Below are degree of spin polarisation near the Fermi level and volume per atom for 11 crystals that contain manganese. All numbers come from PBEsol calculations run in Quantum ESPRESSO 7.5.

```json
[
  {"crystal": "MnAuSi (half-Heusler)", "degree of spin polarisation (%)": 97.52, "volume per atom (Å³)": 17.2},
  {"crystal": "MnCoNi6 (P4/mmm)", "degree of spin polarisation (%)": 61.38, "volume per atom (Å³)": 10.6},
  {"crystal": "MnAlFeAs (P2_1)", "degree of spin polarisation (%)": 59.17, "volume per atom (Å³)": 12.5},
  {"crystal": "Mn3Ni3AsP2 (P-6)", "degree of spin polarisation (%)": 58.71, "volume per atom (Å³)": 11.4},
  {"crystal": "Mn3As (Pm-3n)", "degree of spin polarisation (%)": 49.12, "volume per atom (Å³)": 11.3},
  {"crystal": "MnPb (P2_13)", "degree of spin polarisation (%)": 45.02, "volume per atom (Å³)": 19.5},
  {"crystal": "MnHgSi (half-Heusler)", "degree of spin polarisation (%)": 36.53, "volume per atom (Å³)": 19.3},
  {"crystal": "MnCrB8 (C2/m)", "degree of spin polarisation (%)": 32.09, "volume per atom (Å³)": 7.2},
  {"crystal": "MnCoAgGe (F-43m)", "degree of spin polarisation (%)": 31.67, "volume per atom (Å³)": 13.5},
  {"crystal": "MnFePd6 (Fm-3m)", "degree of spin polarisation (%)": 16.00, "volume per atom (Å³)": 14.2},
  {"crystal": "MnCr3S4 (P2/m)", "degree of spin polarisation (%)": 10.52, "volume per atom (Å³)": 13.4}
]
```

Of all entries, MnAuSi has the highest degree of spin polarisation near the Fermi level (97.52 %) and MnCr3S4 the lowest (10.52 %). The degree of spin polarisation near the Fermi level and the volume per atom do not follow each other in any clear way here.